Crystals of space group R-3m that contain selenium: formation energy, lattice parameter a and minimum direct gap

For 8 crystals of space group R-3m that contain selenium, the formation energy, lattice parameter a and minimum direct gap were calculated with LDA using GPAW, and the results are collected in the table below.

| crystal | formation energy (eV/atom) | a (Å) | minimum direct gap (eV) |
|---|---|---|---|
| LiAlSe2 | -1.06 | 3.64 | 1.99 |
| GaSe | -0.55 | 3.73 | 0.63 |
| MgCdSe2 | -0.85 | 3.88 | 0.67 |
| RbScSe2 | -1.66 | 3.92 | 1.88 |
| RbLuSe2 | -1.72 | 4.04 | 2.45 |
| Bi2TeSe2 | -0.28 | 4.19 | 0.38 |
| RbLaSe2 | -1.80 | 4.37 | 2.35 |
| Pb2TeSe | -0.44 | 4.38 | 0.27 |

Crystals with a larger minimum direct gap tend to have a lower formation energy, although the trend is not perfect. Compare LiAlSe2 with RbScSe2: LiAlSe2 has the larger minimum direct gap (1.99 eV against 1.88 eV) but the higher formation energy (-1.06 eV/atom against -1.66 eV/atom). The 3 crystals that contain rubidium have a mean minimum direct gap of 2.23 eV, compared with 0.79 eV for the others. RbLuSe2 has the largest minimum direct gap in the table, at 2.45 eV, whereas the smallest minimum direct gap belongs to Pb2TeSe, at 0.27 eV.